## The volume per atom and formation energy of crystals of space group Pm from calculation

Every value in the table below is a calculated one: the unnamed code was used with PBEsol to obtain the volume per atom and formation energy of 7 crystals of space group Pm.

| crystal | volume per atom (Å³) | formation energy (eV/atom) |
|---|---|---|
| TiNb2Al5Co4 | 13.53 | -0.3000 |
| YAl4Ga4InN10 | 9.74 | -0.6755 |
| AlBSbAs | 20.50 | 0.2006 |
| Pb3C | 28.55 | 0.6826 |
| Ni6PtRuSi8 | 12.46 | -0.6074 |
| AlGa2BAs2N2 | 14.54 | -0.2138 |
| ZrTi2Pb3O9 | 13.20 | -2.4232 |

- As a rule, though not without exceptions, the crystals whose volume per atom is larger also have a higher formation energy.
- ZrTi2Pb3O9 and YAl4Ga4InN10 are an example that does not fit. Although the volume per atom of ZrTi2Pb3O9 is larger (13.20 Å³, versus 9.74 Å³ for YAl4Ga4InN10), its formation energy is lower (-2.4232 eV/atom, versus -0.6755 eV/atom).
- The volume per atom ranges from 9.74 Å³ for YAl4Ga4InN10 up to 28.55 Å³ for Pb3C.